## Mean nearest-neighbour distance, formation energy and density computed for crystals of space group R3m that contain oxygen

What follows are calculated mean nearest-neighbour distance, formation energy and density for 16 crystals of space group R3m that contain oxygen. I did the calculations in MACE 0.3.16 at the MACE-MPA-0 level.

| crystal | mean nearest-neighbour distance (Å) | formation energy (eV/atom) | density (g/cm³) |
|---|---|---|---|
| GeSn3O8 | 1.85 | −1.43 | 2.785 |
| HfSi2GeO8 | 1.66 | −2.73 | 2.843 |
| MgTiO3 | 1.88 | −2.79 | 3.287 |
| SrMgSO | 2.51 | −2.08 | 3.755 |
| MgZnO2 | 1.99 | −2.16 | 4.108 |
| Mg3Zn4O7 | 2.00 | −2.07 | 4.295 |
| ZnAl2O4 | 1.91 | −2.63 | 4.316 |
| GaCuO2 | 1.92 | −1.19 | 5.445 |
| Zn3Cu2O5 | 1.99 | −1.15 | 5.511 |
| K2TaNbO6 | 2.11 | −2.71 | 5.549 |
| Al2Cd3O6 | 2.04 | −1.87 | 5.704 |
| MgGa3InCdO8 | 2.04 | −1.96 | 5.844 |
| Zn3Cd2O5 | 2.05 | −1.36 | 5.888 |
| GaInCdO4 | 2.07 | −1.66 | 6.435 |
| BaHfO2 | 2.18 | −2.45 | 7.207 |
| ZrHf2SiO8 | 2.06 | −3.13 | 8.127 |

Where the density is higher, the mean nearest-neighbour distance is mostly larger as well. I'd point out Al2Cd3O6 and SrMgSO as a counterexample. Al2Cd3O6 has a density of 5.704 g/cm³ and SrMgSO one of 3.755 g/cm³, while their mean nearest-neighbour distances are 2.04 Å and 2.51 Å, so the mean nearest-neighbour distance of Al2Cd3O6 is smaller.